**Summary of minimum direct gap, electron affinity and mean nearest-neighbour distance for films that contain oxygen**

For 14 films that contain oxygen we calculated the minimum direct gap, electron affinity and mean nearest-neighbour distance with r2SCAN in VASP. The values are set out in the following table.

| crystal | crystal structure | film | minimum direct gap (eV) | electron affinity (eV) | mean nearest-neighbour distance (Å) |
|---|---|---|---|---|---|
| LaLuO3(001) | P2_1/m | 13.3 Å | 3.24 | 0.969 | 2.2287 |
| MgO(11-20) | wurtzite | 5.0 Å | 3.38 | 2.221 | 1.9167 |
| Li2TiO3(010) | C2/c | 4.3 Å | 2.63 | 3.684 | 1.9010 |
| NaNO2(010) | Imm2 | 10.8 Å | 2.37 | 4.274 | 1.5352 |
| ZrHfO4(100) | Cmmm | 10.2 Å | 3.10 | 4.286 | 2.0175 |
| Nb2O5(010) | Pmmn | 12.8 Å | 2.65 | 4.357 | 1.8595 |
| AlAgO2(010) | Pna2_1 | 3.4 Å | 1.94 | 4.368 | 1.8121 |
| MgGeO3(001) | Pnma | 9.9 Å | 2.54 | 4.574 | 1.9010 |
| In2O3(0001) | R-3c | 9.7 Å | 1.92 | 4.625 | 2.0812 |
| NbVO5(010) | Cm | 5.6 Å | 2.16 | 4.821 | 1.7405 |
| HfSnO4(110) | I4_1md | 4.8 Å | 2.95 | 5.147 | 1.9706 |
| TiO2(110) | P4_2/mnm | 13.0 Å | 2.46 | 5.278 | 1.8719 |
| Ag2CO3(001) | P2_1/m | 14.8 Å | 1.16 | 5.375 | 1.5781 |
| La2ZnNiO6(11-20) | R-3 | 8.2 Å | 0.80 | 5.571 | 1.9721 |

For electron affinity, the extremes are La2ZnNiO6(11-20) at 5.571 eV and LaLuO3(001) at 0.969 eV, the former being the largest and the latter the smallest in the table. There is a general tendency for the electron affinity to be smaller where the minimum direct gap is larger. This does not hold for every pair. HfSnO4(110) has the larger minimum direct gap (2.95 eV against 2.37 eV for NaNO2(010)), yet its electron affinity is larger: 5.147 eV against 4.274 eV.